# Crystals of space group P-6m2 that contain selenium: density of states near the Fermi level, lattice parameter a, net spin moment per atom and formation energy

We calculated the density of states near the Fermi level, lattice parameter a, net spin moment per atom and formation energy of 9 crystals of space group P-6m2 that contain selenium with PBE+D3(BJ), using the unnamed plane-wave code, and list them in the table.

| crystal | DOS within 0.2 eV of the Fermi level (states/eV per atom) | a (Å) | net moment per atom (μB) | formation energy (eV/atom) |
|---|---|---|---|---|
| VMnSe2S2 | 0.59 | 3.18 | 0.318 | -0.632 |
| VFeSe2S2 | 0.51 | 3.22 | 0.356 | -0.540 |
| VCoSe2S2 | 0.56 | 3.26 | 0.138 | -0.489 |
| ReWSe4 | 0.55 | 3.27 | 0.054 | -0.320 |
| VGaSe2S2 | 0.68 | 3.39 | 0.221 | -0.428 |
| ReTeSe | 0.85 | 3.39 | 0.098 | 0.075 |
| VBiSe4 | 0.54 | 3.51 | 0.166 | -0.233 |
| ScVTe2Se2 | 0.64 | 3.69 | 0.201 | -0.690 |
| LaVTe2Se2 | 0.53 | 4.01 | 0.335 | -0.694 |

At 0.356 μB, the net spin moment per atom of VFeSe2S2 is the largest in the table. At the other end stands ReWSe4, whose net spin moment per atom of 0.054 μB is the smallest. The net spin moment per atom and the formation energy largely run against each other: a larger net spin moment per atom usually comes with a lower formation energy. Not every pair fits, however. Compared with ScVTe2Se2, VFeSe2S2 has the larger net spin moment per atom, 0.356 μB against 0.201 μB, and still its formation energy of -0.540 eV/atom is higher than the -0.690 eV/atom of ScVTe2Se2.